For 8 crystals of space group I-4 we calculated the band gaps with AM05 in VASP. The values are set out in the following table. Before these calculations, all structures had been relaxed using r2SCAN. The mean atomic mass column comes from the formula alone and involves no calculation.

```json
[
  {"crystal": "Sc2TaVO8", "band gap (eV)": 2.44, "mean atomic mass (u)": 37.5},
  {"crystal": "LaYV2O8", "band gap (eV)": 2.83, "mean atomic mass (u)": 38.1},
  {"crystal": "Al2HgS4", "band gap (eV)": 2.07, "mean atomic mass (u)": 54.7},
  {"crystal": "Si4Ge5Sn", "band gap (eV)": 0.54, "mean atomic mass (u)": 59.4},
  {"crystal": "BaCaW2S8", "band gap (eV)": 1.19, "mean atomic mass (u)": 66.8},
  {"crystal": "Ga2HgS4", "band gap (eV)": 1.65, "mean atomic mass (u)": 66.9},
  {"crystal": "In2HgS4", "band gap (eV)": 1.18, "mean atomic mass (u)": 79.8},
  {"crystal": "Ga2HgSe4", "band gap (eV)": 0.98, "mean atomic mass (u)": 93.7}
]
```

The data suggest that the band gap is generally smaller for crystals with a higher mean atomic mass. This does not hold for every pair. Ga2HgS4 has the higher mean atomic mass (66.9 u against 59.4 u for Si4Ge5Sn), yet its band gap is larger: 1.65 eV against 0.54 eV. Of the crystals listed, LaYV2O8 has the largest band gap (2.83 eV) and Si4Ge5Sn the smallest (0.54 eV). Where a single element is exchanged for its heavier group neighbour, the band gap goes down at each step (Al2HgS4 2.07 eV, Ga2HgS4 1.65 eV, In2HgS4 1.18 eV).

The calculations do not indicate which of these crystals can be made. Some have so far been described only on paper.